Below are the substitution energy and maximum gap near the Fermi level for 7 iodine-doped crystals that contain selenium. All values were calculated with PBE using GPAW 26.7.0.

```
crystal    crystal structure                                                               defect  substitution energy (eV)  max. gap near the Fermi level (eV)
Cd2TeSe                  R3m  I-doped, −1.2% biaxial strain in the (0001) plane, cell of 28 atoms                       0.4                                0.22
Zn2TeSe                 P3m1                                            I-doped, cell of 36 atoms                       1.3                                0.40
BiSbTe2Se                  –                                     I-doped, sheet, cell of 20 atoms                       0.2                                0.53
ZnCdSe2                 P3m1                                            I-doped, cell of 36 atoms                       1.2                                0.62
ZnSe                   I-4m2     I-doped, −1% biaxial strain in the (001) plane, cell of 32 atoms                       1.8                                1.10
MgZn2SeS2               P3m1  I-doped, +1.5% biaxial strain in the (0001) plane, cell of 24 atoms                       1.8                                1.56
Li2Se           antifluorite                                            I-doped, cell of 48 atoms                       2.3                                2.72
```

For the substitution energy, the extremes are I-doped Li2Se at 2.3 eV and I-doped BiSbTe2Se at 0.2 eV. In most cases, a crystal with a larger maximum gap near the Fermi level also has a higher substitution energy. I-doped BiSbTe2Se goes against this tendency. Its maximum gap near the Fermi level is larger than that of I-doped Cd2TeSe (0.53 eV against 0.22 eV), yet its substitution energy, 0.2 eV, is lower than the 0.4 eV of I-doped Cd2TeSe. A mean substitution energy of 0.6 eV is found for the 3 crystals that contain tellurium, and one of 1.8 eV for the others.